## Calculated band gap, mean nearest-neighbour distance, ionisation energy and electron affinity for sheets that contain selenium

Calculated band gap, mean nearest-neighbour distance, ionisation energy and electron affinity of 8 sheets that contain selenium. Method optB88-vdW, program SIESTA 5.4.2.

```
crystal	form	band gap (eV)	mean nearest-neighbour distance (Å)	ionisation energy (eV)	electron affinity (eV)
GaSe	single layer	1.745	2.499	6.0	4.291
PbSe	2 layers	1.214	2.879	4.7	3.492
ZrHfSe2S2	single layer	0.760	2.596	6.1	5.296
HfSe2	single layer	0.745	2.689	5.9	5.108
SnSe2	single layer	0.731	2.777	6.3	5.543
Zr2HfSe6	single layer	0.650	2.698	6.0	5.319
ZrSe2	single layer	0.572	2.710	5.9	5.283
HfSn2Se6	single layer	0.222	2.738	6.4	6.217
```

- Crystals with a higher ionisation energy mostly have a larger electron affinity.
- GaSe and ZrSe2 go against this. GaSe has the higher ionisation energy (6.0 eV against 5.9 eV) but a smaller electron affinity (4.291 eV against 5.283 eV).
- Of all entries, HfSn2Se6 has the highest ionisation energy and PbSe the lowest ionisation energy, with 6.4 eV and 4.7 eV.